**The maximum shift of a host atom and maximum gap near the Fermi level of potassium interstitials**

Each of the 8 potassium interstitials in this table comes with its maximum shift of a host atom and maximum gap near the Fermi level, as calculated with PBE in VASP.

| crystal | crystal structure | defect | max. shift of a host atom (Å) | max. gap near the Fermi level (eV) |
|---|---|---|---|---|
| K2TaNbO6 | Fm-3m | K interstitial, cell of 31 atoms | 0.46 | 1.61 |
| KLaTe2 | R-3m | K interstitial, cell of 29 atoms | 0.48 | 1.71 |
| K5Br2Cl3 | C2/m | K interstitial, cell of 31 atoms | 0.66 | 4.40 |
| K2PdC2 | P-3m1 | K interstitial, cell of 31 atoms | 0.68 | 1.34 |
| KNaTe | Pnma | K interstitial, cell of 25 atoms | 0.79 | 1.93 |
| KNaCl2 | P4/mmm | K interstitial, cell of 33 atoms | 1.03 | 4.70 |
| KNaSb2O6 | R3 | K interstitial, cell of 31 atoms | 2.14 | 2.57 |
| K2NaCl3 | P-3m1 | K interstitial, −1.2% biaxial strain in the (0001) plane, cell of 25 atoms | 2.69 | 4.95 |

- Look down the table and a trend appears: crystals whose maximum gap near the Fermi level is larger usually have a maximum shift of a host atom that is larger.
- Compare the K interstitial in KLaTe2 with the K interstitial in K2PdC2. The K interstitial in KLaTe2 has a larger maximum gap near the Fermi level, 1.71 eV against 1.34 eV, and still its maximum shift of a host atom, at 0.48 Å, is smaller than that of the K interstitial in K2PdC2, at 0.68 Å.
- Averaged over the 3 crystals that contain chlorine, the maximum gap near the Fermi level is 4.68 eV. Averaged over all the others, it is 1.83 eV.
- The K interstitial in K2NaCl3 has the largest maximum gap near the Fermi level in the table, at 4.95 eV, and the K interstitial in K2PdC2 the smallest, at 1.34 eV.